# Table of density, mean nearest-neighbour distance and density of states near the Fermi level for crystals of space group Cm that contain nitrogen

The density, mean nearest-neighbour distance and density of states near the Fermi level were calculated for 17 crystals of space group Cm that contain nitrogen. The method is r2SCAN. The program is VASP.

```
crystal    density (g/cm³)  mean nearest-neighbour distance (Å)  DOS within 0.2 eV of the Fermi level (states/eV per atom)
Al2GaAsN2            4.510                                 2.00                                                       0.03
In4AsN3              6.507                                 2.24                                                       0.09
TaNb3VN5             9.241                                 2.16                                                       0.09
In4SbPN2             5.973                                 2.30                                                       0.16
WMoP3N               8.046                                 2.04                                                       0.17
Ga3InSbN3            5.417                                 2.02                                                       0.17
B4SbN3               3.941                                 1.57                                                       0.20
ZrHfCN              10.007                                 2.29                                                       0.22
Ta3VN5              11.318                                 2.06                                                       0.26
Zr2WMoN4             9.648                                 2.20                                                       0.29
HfWN                15.495                                 2.12                                                       0.29
TiTa5N3             13.974                                 2.13                                                       0.29
HfTiCN               9.522                                 2.17                                                       0.30
TaNbN               11.896                                 2.15                                                       0.34
Ta2W3N5             15.595                                 2.19                                                       0.42
TiNbMo2N4            7.936                                 2.09                                                       0.42
W4MoN5              14.617                                 2.17                                                       0.51
```

The density of states near the Fermi level and the density tend to rise together. A higher density of states near the Fermi level mostly goes with a higher density. One exception is TiNbMo2N4. It has a higher density of states near the Fermi level than Ta3VN5 (0.42 states/eV per atom against 0.26 states/eV per atom), but a lower density (7.936 g/cm³ against 11.318 g/cm³). The trend likewise fails for B4SbN3 and TaNb3VN5. With 0.20 states/eV per atom, B4SbN3 has a higher density of states near the Fermi level than TaNb3VN5 at 0.09 states/eV per atom. But B4SbN3 has a lower density: 3.941 g/cm³ against 9.241 g/cm³. The largest value of the density is 15.595 g/cm³, for Ta2W3N5. The smallest is 3.941 g/cm³, for B4SbN3. Among the crystals, 3 contain antimony. On average, their density is 5.110 g/cm³. The remaining crystals average 10.594 g/cm³.